For this part of the work we calculated the density, band gap and elastic constant C11 of 15 crystals that contain tin, using rev-vdW-DF2 as implemented in VASP 6.6.1, and the results are collected in the table below. Unlike the other columns, the mean atomic mass was not calculated but taken from the formula of each crystal.

| crystal | structure | density (g/cm³) | band gap (eV) | mean atomic mass (u) | C11 (GPa) |
|---|---|---|---|---|---|
| Al2CdSnO6 | P-3m1 | 5.38 | 0.000 | 38.11 | 257.57 |
| Ge3SnO6 | R3 | 4.90 | 2.939 | 43.26 | 178.16 |
| SnPb3O6 | R3 | 8.37 | 1.473 | 83.63 | 150.65 |
| LiPd2Sn | Heusler | 8.97 | 0.000 | 84.62 | 122.16 |
| WSnSe4 | P-6m2 | 7.41 | 0.000 | 103.07 | 111.09 |
| SnSe2 | CdI2 type | 5.83 | 0.302 | 92.22 | 97.96 |
| SnO | P4/nmm | 6.24 | 0.215 | 67.35 | 93.78 |
| SnPbO2 | P4mm | 7.83 | 0.740 | 89.48 | 82.77 |
| Sn2TeSe | P4/mmm | 6.15 | 0.000 | 111.00 | 81.57 |
| SnPbO2 | P4/nmm | 7.69 | 0.685 | 89.48 | 78.41 |
| ZnSnSeS | R3m | 4.69 | 0.843 | 73.78 | 76.54 |
| SnSe | P6_3mc | 5.64 | 0.000 | 98.84 | 66.78 |
| SnBr2 | CdI2 type | 4.54 | 1.797 | 92.84 | 31.93 |
| SnIBr | P3m1 | 4.84 | 1.838 | 108.50 | 30.76 |
| SnPbBr4 | R-3m | 5.14 | 2.082 | 107.59 | 29.25 |

- The elastic constant C11 ranges from 29.25 GPa for SnPbBr4 up to 257.57 GPa for Al2CdSnO6.
- On the whole, crystals with a higher elastic constant C11 tend to have a lower mean atomic mass, although the trend is not without exceptions.
- The comparison between WSnSe4 and ZnSnSeS runs the other way. Although the elastic constant C11 of WSnSe4 is higher, at 111.09 GPa against 76.54 GPa, its mean atomic mass is higher, at 103.07 u against 73.78 u.
- The mean elastic constant C11 of the 3 crystals that contain bromine is 30.65 GPa. The crystals that remain have a mean elastic constant C11 of 116.45 GPa.